Density and volume per atom computed for a set of crystals that contain bismuth

Below are the calculated density and volume per atom of 11 crystals that contain bismuth. The calculations used PBE+D3(BJ) as implemented in CP2K. The mean atomic mass is not a result of the calculations, but follows directly from the chemical formula.

```
crystal	structure	density (g/cm³)	volume per atom (Å³)	mean atomic mass (u)
BaBiO3	C2/m	7.62	17.18	79
HgBiO2	P2_1/m	9.97	18.38	110
Bi4PBrO4	C2/m	8.69	19.32	101
ZnAlCuBi2	Pmmm	8.27	23.03	115
Bi2Sb2Se3S3	R3m	6.37	25.94	99
Bi2Sb2Te3Se3	C2/m	6.98	30.46	128
AlGa2Bi3	P6_3mc	6.74	32.57	132
GaBi	zinc blende	7.10	32.61	139
LiBiI4	C2/m	5.49	36.47	121
Sr4BiSb	Fmm2	5.03	37.50	114
Ca4BiI5	I4/mmm	4.04	41.23	100
```

Among these crystals, HgBiO2 has the highest density, 9.97 g/cm³, and Ca4BiI5 has the lowest, 4.04 g/cm³. On the whole, volume per atom and density move in opposite directions here: where the volume per atom is larger, the density is mostly lower. The tendency does not hold for GaBi and Bi2Sb2Se3S3. Although the volume per atom of GaBi is larger (32.61 Å³ compared with 25.94 Å³), its density of 7.10 g/cm³ is higher than the 6.37 g/cm³ of Bi2Sb2Se3S3. It may seem surprising that GaBi is denser than Bi2Sb2Se3S3 while having more volume per atom. The explanation is the mass of its atoms: on average they weigh 139 u, against 99 u for Bi2Sb2Se3S3, which more than makes up for the extra volume. The same kind of deviation appears for Bi4PBrO4 and BaBiO3. With 19.32 Å³, Bi4PBrO4 has the larger volume per atom of the two (against 17.18 Å³ for BaBiO3), and yet its density of 8.69 g/cm³ is higher than the value of 7.62 g/cm³ for BaBiO3. Bi4PBrO4 is denser than BaBiO3 even though each of its atoms occupies more volume. The reason is that the mean atomic mass of Bi4PBrO4 is 101 u, compared with 79 u for BaBiO3, and in the ratio that defines density this larger mass wins out. Averaged over the 3 crystals that contain oxygen, the density is 8.76 g/cm³, while the remaining crystals average 6.25 g/cm³. These results do not tell us whether all of the crystals can be made. Some of them exist only on paper.